# Calculated density of states near the Fermi level and maximum atomic spin moment for point defects in crystals that contain manganese

Calculated with r2SCAN in the unnamed code, the density of states near the Fermi level and maximum atomic spin moment of 12 point defects in crystals that contain manganese are collected in the table below. Before these calculations, all structures had been relaxed with PBE.

| crystal | crystal structure | defect | DOS within 0.4 eV of the Fermi level (states/eV per atom) | max. spin moment of an atom (μB) |
|---|---|---|---|---|
| MnTe | NiAs type | Te interstitial, cell of 37 atoms | 0.089 | 4.276 |
| MnIn2FeO6 | P-6m2 | 25% Sn | 0.168 | 3.788 |
| MnPTe3 | – | Ge-doped, sheet, cell of 30 atoms | 0.316 | 4.239 |
| MnAu2 | I4/mmm | Au vacancy, cell of 26 atoms | 0.370 | 4.196 |
| KMn2As2 | I4/mmm | Cu-doped, cell of 25 atoms | 0.463 | 3.654 |
| MnHg | CsCl type | Hg vacancy, cell of 31 atoms | 0.477 | 4.262 |
| MnCoNiPd | Pmmm | 25% Zn | 0.530 | 3.797 |
| LuMnCoSi2 | I-4m2 | Y-doped, cell of 25 atoms | 0.533 | 2.827 |
| Ti8Mn4Be3Os | Pm-3m | Ti-on-Mn antisite (site 2 of 2), cell of 32 atoms | 0.616 | 1.371 |
| MnFeNi | I4mm | Ni-on-Mn antisite, cell of 54 atoms | 0.661 | 3.318 |
| Ta3Mn3Sb2 | Pmm2 | Ta-on-Sb antisite (site 1 of 2), cell of 32 atoms | 0.824 | 3.358 |
| Mn6SnBi | P-6m2 | Mn vacancy (10-fold site), cell of 23 atoms | 0.850 | 3.506 |

Where the density of states near the Fermi level is higher, the maximum atomic spin moment is usually smaller. The tendency fails for the Hg vacancy in MnHg and MnIn2FeO6 with 25% Sn. Although the Hg vacancy in MnHg has the higher density of states near the Fermi level, 0.477 states/eV per atom against 0.168 states/eV per atom, its maximum atomic spin moment of 4.262 μB is larger than the 3.788 μB of MnIn2FeO6 with 25% Sn. Another case runs against the trend. The Mn vacancy in Mn6SnBi has a higher density of states near the Fermi level than Y-doped LuMnCoSi2, 0.850 states/eV per atom against 0.533 states/eV per atom, but its maximum atomic spin moment of 3.506 μB is larger than the 2.827 μB of Y-doped LuMnCoSi2. The largest maximum atomic spin moment in the table belongs to the Te interstitial in MnTe, at 4.276 μB, and the smallest to the Ti-on-Mn antisite in Ti8Mn4Be3Os, at 1.371 μB.